Crystals of space group R-3c: computed elastic constant C33 and bulk modulus

For 20 crystals of space group R-3c, the elastic constant C33 and bulk modulus were computed with PET-OMAD-S in UPET 0.3.1. The table shows them. The mean atomic mass column comes from the formula, not from the calculations.

| crystal | C33 (GPa) | bulk modulus (GPa) | mean atomic mass (u) |
|---|---|---|---|
| Al2O3 | 443 | 236.76 | 20.39 |
| Ti2O3 | 296 | 224.08 | 28.75 |
| Ga2O3 | 324 | 211.32 | 37.49 |
| ScBO3 | 197 | 166.56 | 20.75 |
| Zr3C2 | 300 | 162.65 | 59.54 |
| In2O3 | 196 | 160.21 | 55.53 |
| ZnCO3 | 163 | 126.79 | 25.08 |
| Pd2PtBi3 | 153 | 102.14 | 172.48 |
| Al2S3 | 174 | 99.63 | 30.03 |
| CuAu2Sn3 | 153 | 85.44 | 135.60 |
| Al2Se3 | 138 | 79.86 | 58.18 |
| In2S3 | 108 | 77.14 | 65.16 |
| Ga2Se3 | 113 | 72.05 | 75.27 |
| In2Se3 | 88 | 63.58 | 93.31 |
| LuBS3 | 69 | 63.10 | 56.39 |
| Y2Se3 | 82 | 62.43 | 82.95 |
| LuBSe3 | 61 | 56.83 | 84.54 |
| LiNO3 | 74 | 43.08 | 13.79 |
| AlCl3 | 108 | 41.26 | 33.33 |
| AlF3 | 159 | 37.03 | 20.99 |

In most cases, the crystal with the higher elastic constant C33 also has the higher bulk modulus. Not every pair follows the tendency. AlF3 has a higher elastic constant C33 than In2Se3 (159 GPa against 88 GPa), yet its bulk modulus of 37.03 GPa is lower than the 63.58 GPa of In2Se3. Averaged over the 7 crystals that contain oxygen, the bulk modulus is 166.97 GPa, against 77.16 GPa for the rest. The bulk modulus decreases step by step along Al2O3 236.76 GPa, Ga2O3 211.32 GPa, In2O3 160.21 GPa, where only one element moves down a group.